**Films with (001) faces and their calculated work function and density of states near the Fermi level**

Let's start with the table. It holds the work function and density of states near the Fermi level of 7 films with (001) faces, all computed with BLYP in SIESTA 5.4.2. We took the structures as relaxed with PBE and did not relax them again.

| crystal | crystal structure | film | work function (eV) | DOS within 0.2 eV of the Fermi level (states/eV per atom) |
|---|---|---|---|---|
| LaSe(001) | rock salt | 12.2 Å | 2.0 | 0.695 |
| TiSi2(001) | Cmcm | 5.4 Å | 3.9 | 0.517 |
| Co3Ir2(001) | Immm | 12.9 Å | 4.0 | 1.479 |
| HfNbO4(001) | P2_1/c | 5.3 Å | 4.1 | 0.432 |
| FeB(001) | Pnma | 4.0 Å | 4.2 | 0.380 |
| FeCoNi(001) | – | 12 Å, Fe at the surface | 4.4 | 0.913 |
| FeCo2Ni2Pd(001) | – | 12 Å, Pd at the surface | 4.7 | 1.046 |

- Knowing the density of states near the Fermi level of a crystal here doesn't let you guess its work function. There is no clear pattern between them.
- The density of states near the Fermi level spans from 0.380 states/eV per atom for FeB(001) up to 1.479 states/eV per atom for Co3Ir2(001).
- A quick split helps here: the 3 crystals that contain cobalt come to 1.146 states/eV per atom in mean density of states near the Fermi level, the others to 0.506 states/eV per atom.